Below you will find band gap and minimum optical phonon frequency of 10 crystals that contain calcium. The numbers come from PBEsol calculations run in VASP.

| crystal | band gap (eV) | min. optical phonon at Γ (cm⁻¹) |
|---|---|---|
| CaLiZn2 (F-43m) | 0.000 | 101.4 |
| Ca2IN (R-3m) | 2.170 | 82.1 |
| Ca2ZrSnO6 (Fm-3m) | 3.703 | -231.7 |
| CaBrF (P4/nmm) | 5.065 | 78.4 |
| BaCaFeH6 (F-43m) | 1.120 | 134.6 |
| CaAuSb (P6_3/mmc) | 0.000 | -53.4 |
| Ca6SbPN2 (P4/mmm) | 0.472 | 91.5 |
| Ca3SbAs (Pm-3m) | 0.418 | -61.8 |
| K2Ca2BrCl5 (Cmmm) | 4.437 | -49.6 |
| SrCaF4 (P4/nmm) | 6.902 | 81.2 |

We could not find any clear link between minimum optical phonon frequency and band gap in these results.

Negative values in the phonon table are imaginary frequencies, written with a minus sign. Where one appears, the structure is not stable in this form.